**Calculated effective electron mass and band gap of crystals that contain scandium**

This table contains 9 crystals that contain scandium. Their effective electron mass and band gap were not taken from experiment but calculated with LDA in FLEUR. These calculations were performed on structures that had already been relaxed at the r2SCAN level. Band gaps obtained with LDA are, as a rule, smaller than measured band gaps. The ability to make all of these crystals is not demonstrated by the calculations. Some exist only on paper.

| crystal | electron mass (mₑ) | band gap (eV) |
|---|---|---|
| ScN (P6_3/mmc) | 0.34 | 0.328 |
| Sc2InN3 (P-3m1) | 0.53 | 0.698 |
| Sc2TeS2 (Immm) | 0.68 | 0.711 |
| LiScRhSb (F-43m) | 0.48 | 0.897 |
| ScInN2 (P-4m2) | 0.27 | 1.202 |
| ScInN2 (Pmn2_1) | 0.34 | 1.513 |
| Sc2AlIn3N6 (Pm) | 0.47 | 1.643 |
| Sc2AlIn3N6 (C2/m) | 0.22 | 1.922 |
| Sr2ScNbO6 (Fm-3m) | 0.57 | 2.709 |

At the upper end of the range of band gap lies Sr2ScNbO6 with 2.709 eV. At the lower end lies ScN with 0.328 eV. The effective electron mass and the band gap appear to be unrelated for the crystals listed here.